### Silver-doped crystals: substitution energy, change in volume per atom and distance to the site's neighbours

Calculated substitution energy, change in volume per atom and distance to the site's neighbours of 9 silver-doped crystals. Method PBE, program unnamed.

| crystal | crystal structure | defect | substitution energy (eV) | change in volume (%) | mean distance to neighbours (Å) |
|---|---|---|---|---|---|
| Mg6AlSn | P-6m2 | Ag-doped, cell of 24 atoms | −0.17 | −1.203 | 3.093 |
| LuInAu2 | Heusler | Ag-doped, cell of 32 atoms | 0.59 | 0.049 | 3.033 |
| In2Au | antifluorite | Ag-doped, cell of 24 atoms | 0.66 | 0.156 | 2.903 |
| PtIrMo6 | Pm-3 | Ag-doped, cell of 32 atoms | 1.98 | 0.251 | 2.811 |
| TiPt | Pmma | Ag-doped, cell of 32 atoms | 1.96 | 0.508 | 2.855 |
| Li3Al2Pd3 | Pmm2 | Ag-doped, cell of 32 atoms | 0.81 | 0.932 | 2.765 |
| AlCuSiSe4 | Ama2 | Ag-doped, cell of 42 atoms | 0.27 | 1.432 | 2.615 |
| LuNi2B2C | I4/mmm | Ag-doped, cell of 30 atoms | 2.04 | 2.781 | 2.271 |
| Si2GeO6 | C2 | Ag-doped, cell of 36 atoms | 8.27 | 3.168 | 1.987 |

Where distance to the site's neighbours is larger, substitution energy is mostly lower. Against the trend, Ag-doped TiPt has a larger distance to the site's neighbours than Ag-doped AlCuSiSe4, 2.855 Å against 2.615 Å, while its substitution energy of 1.96 eV is higher than the 0.27 eV of Ag-doped AlCuSiSe4. Averaged over the 3 crystals that contain aluminium, substitution energy is 0.30 eV. The remaining crystals average 2.58 eV.

All defects are neutral. Energies assume exchange of atoms with the pure elements.